Here I have collected mean nearest-neighbour distance, layer spacing and minimum direct gap for 12 sheets that contain gallium. All values were calculated with PBE+D3(BJ), using GPAW.

| crystal | form | mean nearest-neighbour distance (Å) | layer spacing (Å) | minimum direct gap (eV) |
|---|---|---|---|---|
| GaS | turned 180°, S over Ga | 2.3562 | 7.7634 | 2.2 |
| GaSe | turned 180°, Se over Ga | 2.4681 | 8.0058 | 1.6 |
| Ga4SeS3 | 2 layers | 2.3766 | 7.7965 | 1.8 |
| Ta2GaBiSe8 | 2 layers | 2.4984 | 5.9503 | 0.8 |
| GaInTeSe | 4 layers | 2.6348 | 8.2651 | 0.4 |
| GaSbSe2S | parallel, Se over S | 2.6246 | 9.8733 | 1.1 |
| Ga4TeSe2S | 2 layers | 2.4607 | 7.8509 | 1.4 |
| AlGaTe2 | 2 layers | 2.5834 | 8.3695 | 1.6 |
| GaIn3S4 | 2 layers | 2.4603 | 8.0030 | 1.5 |
| Ga5InSe6 | 2 layers | 2.4871 | 8.0261 | 1.4 |
| GaInS2 | turned 180°, S over In | 2.4465 | 7.9525 | 1.5 |
| Ga2TeSe | parallel, Se over a hollow | 2.5180 | 8.1272 | 0.9 |

There is a tendency for layer spacing and mean nearest-neighbour distance to go up together, with some exceptions. GaIn3S4 and Ta2GaBiSe8 go against this tendency. GaIn3S4 has the larger layer spacing (8.0030 Å against 5.9503 Å), yet its mean nearest-neighbour distance is smaller (2.4603 Å against 2.4984 Å). The largest layer spacing in the table belongs to GaSbSe2S (9.8733 Å), the smallest to Ta2GaBiSe8 (5.9503 Å).